Calculations with r2SCAN in VASP 6.6.1 gave the maximum atomic spin moment and density of states near the Fermi level of the 14 crystals of space group Pmm2 listed here. The geometries had been relaxed with a different method, PBEsol, prior to these calculations.

```
crystal	max. spin moment of an atom (μB)	DOS within 0.2 eV of the Fermi level (states/eV per atom)
Fe3Co5	2.66	0.96
Co6RhRu	1.90	0.94
FeCo2Pd3	3.25	0.81
Co3Ni3Sn2	1.54	0.76
Fe2CoPt2Ir3	3.30	0.74
MnFeCoNi	3.26	0.73
Fe4Te3S	2.61	0.65
Co3Ag3Sn2	1.81	0.50
Ag3Ir	0.73	0.44
MnAg3	4.11	0.43
CoCu4Ag3	1.90	0.33
CaTiAsI	1.50	0.26
BaCrTeS	3.79	0.25
CoNiSi2	0.54	0.24
```

In these results, maximum atomic spin moment and density of states near the Fermi level did not appear to be related in any clear way. The mean density of states near the Fermi level was 0.78 states/eV per atom for the 5 crystals that contain iron, and 0.46 states/eV per atom for the rest. The highest density of states near the Fermi level was found for Fe3Co5, at 0.96 states/eV per atom. The lowest density of states near the Fermi level belonged to CoNiSi2, at 0.24 states/eV per atom.